Below are 14 crystals of space group Pm-3m, each with its shear modulus, elastic constant C12, Poisson's ratio and elastic constant C11 as calculated with SevenNet-l3i5 in SevenNet.

```
crystal	shear modulus (GPa)	C12 (GPa)	Poisson's ratio	C11 (GPa)
VMn3N	107.26	21.3	0.2156	415.88
Sr3MgO	17.38	21.3	0.2647	50.73
Sc3CuO	42.04	56.0	0.2957	154.66
Hf3TiN4	125.01	154.2	0.3008	508.13
Ti3InN4	116.53	183.6	0.3173	473.04
Zr3InN4	96.68	149.1	0.3226	422.63
Hf3CrN4	94.73	140.5	0.3247	434.65
Hf3InN4	99.99	178.8	0.3383	469.95
Sb	18.98	25.7	0.3397	107.38
VAl3N	29.18	81.8	0.3597	119.18
VCo3N	63.90	179.9	0.3671	297.42
La3InO	17.67	51.0	0.3730	89.07
Bi	11.98	29.1	0.3900	93.39
Te	7.10	32.8	0.4272	73.74
```

Ti3InN4 183.6 GPa, Zr3InN4 149.1 GPa, Hf3InN4 178.8 GPa. Going down the group, the elastic constant C12 does not move in one direction throughout. Crystals with a higher elastic constant C12 mostly have a higher elastic constant C11 too. Compare La3InO and VMn3N. The elastic constant C12 of La3InO is higher, 51.0 GPa against 21.3 GPa, but its elastic constant C11 is lower: 89.07 GPa against 415.88 GPa. If we group by whether the crystals contain nitrogen, the 8 that do average 136.2 GPa in elastic constant C12, and the others 36.0 GPa.